### Calculated substitution energy and gap between filled and empty levels of arsenic-doped crystals

We calculated the substitution energy and gap between filled and empty levels of 7 arsenic-doped crystals with PBE in SIESTA 5.4.2. The table collects the results.

```
crystal  crystal structure                                                                defect  substitution energy (eV)  gap between filled and empty levels (eV)
Al2CS                  R3m    As-doped, −2% biaxial strain in the (0001) plane, cell of 28 atoms                     0.605                                     0.000
Li3PO4              Pmn2_1                                            As-doped, cell of 32 atoms                     4.188                                     4.874
Al5GaN6               P31m                                            As-doped, cell of 36 atoms                     4.990                                     2.386
SiC               wurtzite  As-doped, +1.5% biaxial strain in the (0001) plane, cell of 36 atoms                     4.241                                     0.000
SnSeS                   C2                                            As-doped, cell of 24 atoms                     1.623                                     0.000
AlIn2P3               P3m1                                            As-doped, cell of 24 atoms                     0.087                                     1.092
AlP            zinc blende                                            As-doped, cell of 32 atoms                     0.302                                     1.501
```

Across the table, the gap between filled and empty levels gives no clear indication of the substitution energy. For the 3 crystals that contain phosphorus, the mean gap between filled and empty levels is 2.489 eV, compared with 0.597 eV for the rest. Only neutral defects are treated, and atoms are exchanged with the pure elements.